Computed volume per atom, density and formation energy for crystals of three elements

The following table holds volume per atom, density and formation energy of 9 crystals of three elements, as computed with PBE in Quantum ESPRESSO. The mean atomic mass follows from the formula of each crystal and is no output of the calculations.

| crystal | volume per atom (Å³) | density (g/cm³) | formation energy (eV/atom) | mean atomic mass (u) |
|---|---|---|---|---|
| NbIrGe (Pnma) | 15.83 | 12.5 | -0.53 | 119 |
| Hf3Ti4N7 (R-3m) | 10.54 | 9.3 | -1.70 | 59 |
| NaSb3O9 (P6/mmm) | 14.89 | 4.6 | -1.04 | 41 |
| MoSO6 (P4/mmm) | 11.42 | 4.1 | -0.88 | 28 |
| CdFeO2 (Pmmm) | 12.05 | 6.9 | -0.76 | 50 |
| TaW3N4 (Amm2) | 10.49 | 15.6 | -0.35 | 99 |
| Mg3PbF8 (Cmmm) | 12.25 | 4.9 | -3.04 | 36 |
| LaPd2Si2 (I4/mmm) | 18.51 | 7.3 | -0.92 | 82 |
| Hf3CN2 (P-3m1) | 12.03 | 13.2 | -1.53 | 96 |

The density and the mean atomic mass tend to rise together here: a higher density usually comes with a higher mean atomic mass. Hf3Ti4N7 and LaPd2Si2 do not fit the tendency. With the higher density (9.3 g/cm³ against 7.3 g/cm³), Hf3Ti4N7 still has the lower mean atomic mass (59 u against 82 u). LaPd2Si2 has heavier atoms than Hf3Ti4N7 and still comes out less dense. Its atoms take up 18.51 Å³ each, against 10.54 Å³ in Hf3Ti4N7. Since density is mean atomic mass over volume per atom, the extra room decides the comparison. The 3 crystals that contain nitrogen have a mean density of 12.7 g/cm³. The others average 6.7 g/cm³.